## Volume per atom and density for crystals of space group Pmm2

The table lists volume per atom and density for 14 crystals of space group Pmm2, calculated with PBE in VASP.

| crystal | volume per atom (Å³) | density (g/cm³) |
|---|---|---|
| MnCoNi4Pt2 | 12.523 | 12.25 |
| TiWGe2 | 15.936 | 9.82 |
| HfNb3N4 | 10.941 | 9.74 |
| Fe2CoNi3Pd2 | 12.366 | 9.39 |
| Zr3HfO8 | 11.467 | 7.00 |
| LaYNi2C4 | 13.166 | 6.20 |
| CuAgGeO3 | 13.482 | 5.99 |
| In4Sb3P | 33.761 | 5.26 |
| Zr2TiNbSi8 | 15.729 | 4.82 |
| Zr3Ti5Si8 | 16.142 | 4.74 |
| BaTiH2S2 | 15.508 | 4.49 |
| TaVSe5 | 34.660 | 4.29 |
| Al3Ga3As2P4 | 21.748 | 3.59 |
| Ca2Cd2AsPCl2 | 28.523 | 3.51 |

By and large, the crystals with the larger volume per atom are those with the lower density. Compare TiWGe2 with LaYNi2C4. With 15.936 Å³, TiWGe2 has the larger volume per atom (against 13.166 Å³), yet its density of 9.82 g/cm³ is higher than the 6.20 g/cm³ of LaYNi2C4. The mean atomic mass explains it. TiWGe2 averages 94 u per atom against 49 u for LaYNi2C4, enough to make it the denser of the two although its volume per atom is larger. With almost equal volumes per atom, 15.936 Å³ and 15.729 Å³, TiWGe2 and Zr2TiNbSi8 still differ clearly in density: 9.82 g/cm³ against 4.82 g/cm³. The 3 entries that contain nickel average 9.28 g/cm³ in density, against 5.75 g/cm³ for all other entries.